**Maximum atomic spin moment and density of states near the Fermi level across a set of point defects in crystals that contain cobalt**

For 8 point defects in crystals that contain cobalt, we calculated the maximum atomic spin moment and density of states near the Fermi level with BEEF-vdW in VASP, and the results are listed in the table. The structures used here had already been relaxed with another method, r2SCAN.

| crystal | crystal structure | defect | max. spin moment of an atom (μB) | DOS within 0.4 eV of the Fermi level (states/eV per atom) |
|---|---|---|---|---|
| Al6Co3NiRu2 | Pmmm | Al-on-Co antisite (site 1 of 2), cell of 24 atoms | 0.4 | 0.41 |
| GaFeCo2 | Heusler | Al-doped, cell of 32 atoms | 2.8 | 0.42 |
| MnCo2Sn | Heusler | Pb-doped, cell of 32 atoms | 3.2 | 0.47 |
| TaAlCo2 | Heusler | Ni-doped, cell of 32 atoms | 1.0 | 0.49 |
| BaYCo2O5 | P4/mmm | Ba vacancy, cell of 35 atoms | 1.9 | 0.79 |
| FeCo | CsCl type | Cd-doped, cell of 32 atoms | 2.8 | 0.85 |
| TiCo | CsCl type | far pair of Fe dopants, cell of 32 atoms | 1.0 | 0.96 |
| CoNi9Pd2 | P4/mmm | Ni vacancy (site 2 of 4), cell of 47 atoms | 1.8 | 1.39 |

The maximum atomic spin moment and the density of states near the Fermi level of these crystals do not follow each other in any clear way. Of all the crystals listed, the Ni vacancy in CoNi9Pd2 has the highest density of states near the Fermi level (1.39 states/eV per atom) and the Al-on-Co antisite in Al6Co3NiRu2 the lowest (0.41 states/eV per atom).